The band gaps of crystals of four elements

We calculated the band gaps for 7 crystals of four elements with r2SCAN in VASP. The results are given in the table. We took the crystal structures as previously relaxed with r2SCAN+rVV10. Unlike the other columns, the mean atomic mass was not calculated but taken from the chemical formula.

| crystal | structure | band gap (eV) | mean atomic mass (u) |
|---|---|---|---|
| AlBPN | Cm | 0.0 | 21 |
| Mg2ZnSn3O6 | Pm | 1.3 | 47 |
| Cd2CuSn3O6 | P4mm | 0.0 | 62 |
| GeBiSb3S7 | P3m1 | 0.7 | 73 |
| TiMoTe2Se2 | P3m1 | 0.0 | 93 |
| GeBiSb3Se7 | P3m1 | 0.3 | 100 |
| GeBiSb3Te7 | P3m1 | 0.4 | 128 |

With only one element exchanged for its heavier group partner at each step, the band gap did not move consistently: GeBiSb3S7 0.7 eV, GeBiSb3Se7 0.3 eV, GeBiSb3Te7 0.4 eV. Comparing the columns for band gap and mean atomic mass revealed no clear tendency in either direction.